**Band gap, maximum atomic spin moment and effective electron mass for a set of crystals that contain manganese**

This table holds calculated band gap, maximum atomic spin moment and effective electron mass for 8 crystals that contain manganese. The calculations used r2SCAN+rVV10 and were run in the unnamed plane-wave code. Relaxation of the structures was done earlier with r2SCAN, not with the method used here. Unlike the other columns, the mean atomic mass follows directly from the formula.

```
crystal   structure  band gap (eV)  max. spin moment of an atom (μB)  electron mass (mₑ)  mean atomic mass (u)
MnCd3Se4       Pmm2            1.2                              4.30               0.136                  88.5
MnCd3Te4       Pmm2            1.4                              4.39               0.142                 112.8
LaMnAsO      P4/nmm            1.0                              3.90               8.411                  71.2
MnNiF6          R-3            1.9                              2.65               4.239                  28.5
LaMnPO       P4/nmm            1.0                              3.72               3.354                  60.2
LaMnBiO      P4/nmm            0.6                              4.17               2.205                 104.7
MnCd3S4        Pmm2            1.5                              4.20               0.203                  65.1
LaMnSbO      P4/nmm            0.7                              4.07               3.103                  82.9
```

Crystals with a larger maximum atomic spin moment mostly have a smaller effective electron mass. Compare MnCd3Te4 with MnCd3Se4. The maximum atomic spin moment is 4.39 μB for MnCd3Te4 and 4.30 μB for MnCd3Se4. The effective electron mass is 0.142 mₑ for MnCd3Te4 and 0.136 mₑ for MnCd3Se4, so MnCd3Te4 has the larger effective electron mass despite its larger maximum atomic spin moment.